### Gap between filled and empty levels and maximum atomic spin moment computed for carbon-doped crystals

Below you will find 6 carbon-doped crystals, each with its gap between filled and empty levels and maximum atomic spin moment as calculated in CP2K 2026.2 with PBE+D3(BJ). The crystal structures themselves had been relaxed beforehand with a different method, PBE.

```
crystal  crystal structure                     defect  gap between filled and empty levels (eV)  max. spin moment of an atom (μB)
Al3NO3                R-3m  C-doped, cell of 28 atoms                                      0.00                              0.73
Si3N4               P6_3/m  C-doped, cell of 28 atoms                                      0.61                              0.83
Si2GeN4             P2_1/m  C-doped, cell of 28 atoms                                      0.74                              0.76
Si5GeN8                I-4  C-doped, cell of 28 atoms                                      1.09                              0.81
Ge3N4                 P31c  C-doped, cell of 28 atoms                                      1.16                              0.84
NaH2N                 Fddd  C-doped, cell of 32 atoms                                      1.43                              0.90
```

The maximum atomic spin moment and the gap between filled and empty levels mostly move together in this table, with a larger maximum atomic spin moment usually meaning a larger gap between filled and empty levels. The tendency does not hold for C-doped Si3N4 and C-doped Si2GeN4. Although C-doped Si3N4 has a larger maximum atomic spin moment (0.83 μB against 0.76 μB), its gap between filled and empty levels (0.61 eV) is smaller than that of C-doped Si2GeN4 (0.74 eV). C-doped NaH2N has the largest maximum atomic spin moment in the table, at 0.90 μB. The smallest maximum atomic spin moment belongs to C-doped Al3NO3, at 0.73 μB.